Listed below are 9 crystals that contain hafnium with their mean nearest-neighbour distance, density and minimum direct gap. These are calculated values, obtained with LDA in Quantum ESPRESSO. Unlike the other columns, the mean atomic mass is taken from the formula rather than from the calculations.

<table>
<tr><th>crystal</th><th>mean atomic mass (u)</th><th>mean nearest-neighbour distance (Å)</th><th>density (g/cm³)</th><th>minimum direct gap (eV)</th></tr>
<tr><td>HfO2 (fluorite)</td><td>70</td><td>2.16</td><td>11.256</td><td>3.748</td></tr>
<tr><td>HfO2 (Pca2_1)</td><td>70</td><td>2.05</td><td>10.847</td><td>4.647</td></tr>
<tr><td>HfSO (P2_13)</td><td>76</td><td>2.22</td><td>8.548</td><td>3.451</td></tr>
<tr><td>Hf2SiGeO8 (I-4)</td><td>49</td><td>1.77</td><td>8.327</td><td>4.770</td></tr>
<tr><td>Sr2HfPbO6 (Fm-3m)</td><td>66</td><td>2.21</td><td>7.814</td><td>2.934</td></tr>
<tr><td>HfSiC2 (P6_3mc)</td><td>58</td><td>1.93</td><td>7.530</td><td>1.001</td></tr>
<tr><td>HfTiO4 (P-42_1m)</td><td>48</td><td>1.95</td><td>7.326</td><td>2.530</td></tr>
<tr><td>BaHfS3 (P3m1)</td><td>82</td><td>2.62</td><td>5.790</td><td>1.603</td></tr>
<tr><td>HfSnS4 (P-3m1)</td><td>71</td><td>2.53</td><td>5.556</td><td>1.440</td></tr>
</table>

The largest mean nearest-neighbour distance belongs to BaHfS3 (2.62 Å), and the smallest mean nearest-neighbour distance to Hf2SiGeO8 (1.77 Å). There is a general tendency for the mean atomic mass to be higher where the mean nearest-neighbour distance is larger. For Sr2HfPbO6 and HfO2 (Pca2_1) the tendency is reversed. The mean nearest-neighbour distance is 2.21 Å for Sr2HfPbO6 and 2.05 Å for HfO2 (Pca2_1), while the mean atomic mass is 66 u and 70 u, so that the mean atomic mass of Sr2HfPbO6 is lower despite its larger mean nearest-neighbour distance.